Calculated mean nearest-neighbour distance, electronic permittivity and static permittivity for crystals that contain chlorine

Calculated values of mean nearest-neighbour distance, electronic permittivity and static permittivity for 9 crystals that contain chlorine follow. Method: LDA, program: Quantum ESPRESSO 7.5.

```
crystal               mean nearest-neighbour distance (Å)  electronic relative permittivity  static relative permittivity
HfBN2Cl (I-4m2)                                      1.77                              6.12                            16
Na3ClO (Pm-3m)                                       2.38                              2.98                            16
Li3ClO (Pm-3m)                                       2.04                              3.30                            15
YClO (P4/nmm)                                        2.46                              4.51                            15
CaClF (half-Heusler)                                 2.61                              2.88                            14
CsK3Cl4 (Im-3m)                                      3.24                              2.92                             9
CsICl2 (R-3m)                                        2.76                              3.90                             8
CsCl (CsCl type)                                     3.44                              3.16                             7
KCl (CsCl type)                                      3.14                              2.84                             7
```

As a rule, the entries with higher static permittivities show smaller mean nearest-neighbour distances. The trend breaks for Na3ClO and Li3ClO. Although the static permittivity of Na3ClO is higher, at 16 against 15, its mean nearest-neighbour distance of 2.38 Å is larger than the 2.04 Å of Li3ClO. Averaged over the 3 crystals that contain caesium, the static permittivity is 8. The remaining entries average 14.